## A table of minimum optical phonon frequency, elastic constant C44, longitudinal speed of sound and bulk modulus for crystals that contain fluorine

Here we look at 16 crystals that contain fluorine. For each of them the table gives the minimum optical phonon frequency, elastic constant C44, longitudinal speed of sound and bulk modulus, calculated with PET-MAD-S 1.6 in UPET 0.3.1.

| crystal | structure | min. optical phonon at Γ (cm⁻¹) | C44 (GPa) | longitudinal speed of sound (km/s) | bulk modulus (GPa) |
|---|---|---|---|---|---|
| HfZnF6 | R-3 | 90 | 30.6 | 2.853 | 14.54 |
| CsGeI2F | P4/mmm | −319 | 14.3 | 3.102 | 26.64 |
| CsRbZrF6 | P3m1 | 45 | 14.3 | 3.276 | 27.54 |
| CsNaGeF6 | F-43m | 108 | 15.2 | 3.436 | 29.34 |
| KClF4 | I4/mcm | 40 | 9.9 | 3.682 | 22.34 |
| NaAgF2 | R-3m | 82 | 5.0 | 3.723 | 58.78 |
| CaIF | P4/nmm | 58 | 13.5 | 3.772 | 34.45 |
| KGaF4 | I-4m2 | −36 | 16.0 | 3.863 | 28.31 |
| CaPbF4 | P4/mmm | 99 | 25.1 | 4.497 | 77.07 |
| BaYSe2F | P4/mmm | 46 | 18.5 | 4.541 | 57.96 |
| Ca2CdSe2F2 | P-4m2 | 60 | 27.4 | 4.623 | 59.06 |
| CuSnPF | P4/mmm | 44 | 18.8 | 4.643 | 72.62 |
| NaInF4 | R-3m | 117 | 35.6 | 4.799 | 69.24 |
| BaSrF4 | R-3m | 81 | 32.1 | 4.812 | 66.14 |
| CsRbMg2F6 | P4/mmm | 95 | 52.1 | 5.451 | 73.92 |
| RbWN2F | P4/mmm | −548 | 87.9 | 6.261 | 151.20 |

If we compare the longitudinal speed of sound with the bulk modulus, we see a general tendency for a higher longitudinal speed of sound to come with a higher bulk modulus. An exception is BaSrF4. Its longitudinal speed of sound (4.812 km/s) is higher than that of CaPbF4 (4.497 km/s), while its bulk modulus (66.14 GPa) is lower than that of CaPbF4 (77.07 GPa). In the table of phonon frequencies, a negative value stands for an imaginary frequency. An imaginary frequency means that the structure is not stable in this form.